**Crystals that contain zirconium, formation energy and mean nearest-neighbour distance**

Below are formation energy and mean nearest-neighbour distance for 10 crystals that contain zirconium. The values were computed with PBEsol, using GPAW 26.7.0.

| crystal | structure | formation energy (eV/atom) | mean nearest-neighbour distance (Å) |
|---|---|---|---|
| ZrMoS4 | Cmmm | −0.9386 | 2.40 |
| Zr10AlCd6Sn | P-31m | −0.1590 | 2.88 |
| ZrTi9Ge6 | Amm2 | −0.7849 | 2.58 |
| Zr6C5N | P-31m | −0.9591 | 2.31 |
| MgZrInRu | P4mm | −0.3158 | 2.80 |
| ZrTi3 | P6_3/mmc | 0.0249 | 2.90 |
| ZrAs2 | Pnma | −0.9273 | 2.71 |
| Zr2TeSe | Amm2 | −1.1505 | 2.76 |
| Zr2Al3Ga3 | I-4m2 | −0.5358 | 2.81 |
| Zr2HfTiNb2N6 | Amm2 | −1.6713 | 2.18 |

Formation energy ranges from −1.6713 eV/atom for Zr2HfTiNb2N6 to 0.0249 eV/atom for ZrTi3. As a tendency, mean nearest-neighbour distance is larger in crystals whose formation energy is higher. Compare ZrMoS4 and Zr2TeSe: formation energy −0.9386 eV/atom against −1.1505 eV/atom, mean nearest-neighbour distance 2.40 Å against 2.76 Å. Here the higher formation energy comes with a mean nearest-neighbour distance that is smaller.